This table gives the maximum gap near the Fermi level and defect formation energy of 10 oxygen interstitials. All values were calculated with PBEsol using the unnamed plane-wave code.

\begin{tabular}{lrrrr}
\hline
crystal & crystal structure & defect & max. gap near the Fermi level (eV) & defect formation energy (eV) \\
\hline
ZrO2 & P2\_1/c & O interstitial, cell of 25 atoms & 3.5 & 6.6 \\
Eu3Sb5O12 & I-43m & O interstitial, cell of 41 atoms & 2.0 & -0.7 \\
CsIO3 & R3m & O interstitial, cell of 36 atoms & 1.9 & 1.3 \\
Al2In5P7 & R3m & O interstitial, cell of 43 atoms & 1.1 & -2.4 \\
RbAsF6 & R-3 & O interstitial, cell of 25 atoms & 3.7 & 2.3 \\
La2O3 & Ia-3 & O interstitial, cell of 41 atoms & 3.4 & 6.0 \\
Hf2GeSnO8 & Immm & O interstitial, cell of 37 atoms & 2.4 & 1.4 \\
MgZnO2 & R3m & O interstitial, cell of 29 atoms & 1.8 & 1.4 \\
BaSrTi2O6 & Pmm2 & O interstitial, cell of 31 atoms & 1.9 & 1.5 \\
ScAlIn3N5 & R3m & O interstitial, cell of 31 atoms & 0.6 & -0.9 \\
\hline
\end{tabular}

In this set, the defect formation energy is highest for the O interstitial in ZrO2 and lowest for the O interstitial in Al2In5P7. There is a general tendency for the maximum gap near the Fermi level to be larger when the defect formation energy is higher. For the O interstitial in MgZnO2 and the O interstitial in Eu3Sb5O12, the trend is reversed: the O interstitial in MgZnO2 has the higher defect formation energy of the two (1.4 eV and -0.7 eV), but the maximum gap near the Fermi level of the O interstitial in MgZnO2 (1.8 eV) is smaller than that of the O interstitial in Eu3Sb5O12 (2.0 eV). I find a mean defect formation energy of 2.5 eV for the 7 crystals that contain oxygen, and -0.3 eV for the rest. Defect energies refer to neutral defects, with atoms exchanged with the pure elements.